## Films that contain cadmium: minimum direct gap, ionisation energy and electron affinity

Below are minimum direct gap, ionisation energy and electron affinity for 9 films that contain cadmium. They come from calculations with RPBE, carried out in GPAW. The crystal structures had been relaxed with PBEsol before these calculations.

| crystal | crystal structure | film | minimum direct gap (eV) | ionisation energy (eV) | electron affinity (eV) |
|---|---|---|---|---|---|
| Cd4HgTe5(100) | I-4 | 15.4 Å | 0.84 | 4.9 | 4.0 |
| CdSe(110) | rock salt | 4.0 Å | 0.96 | 5.0 | 4.0 |
| ZnCdTe2(11-20) | R3m | 8.9 Å | 1.80 | 5.1 | 3.3 |
| ZnCd2Te3(110) | Cmc2_1 | 13.2 Å | 1.65 | 5.2 | 3.5 |
| MgCd2O3(11-20) | P3m1 | 6.9 Å | 1.26 | 5.5 | 4.3 |
| CdO(110) | zinc blende | 10.8 Å | 0.50 | 5.6 | 5.1 |
| Zn4CdSe4S(100) | Imm2 | 8.0 Å | 2.05 | 5.7 | 3.6 |
| MgCdSe2(110) | I-42d | 10.6 Å | 2.12 | 5.9 | 3.8 |
| CdZnS2(11-20) | P3m1 | 5.9 Å | 2.44 | 6.0 | 3.6 |

Crystals with a larger minimum direct gap tend to have a higher ionisation energy as well, though not in every case. Compare ZnCdTe2(11-20) and CdO(110): minimum direct gap 1.80 eV and 0.50 eV, ionisation energy 5.1 eV and 5.6 eV. Here the crystal with the larger minimum direct gap has the lower ionisation energy, against the trend. Taking the 4 crystals that contain zinc separately, their mean minimum direct gap comes to 1.98 eV, while the others average 1.14 eV.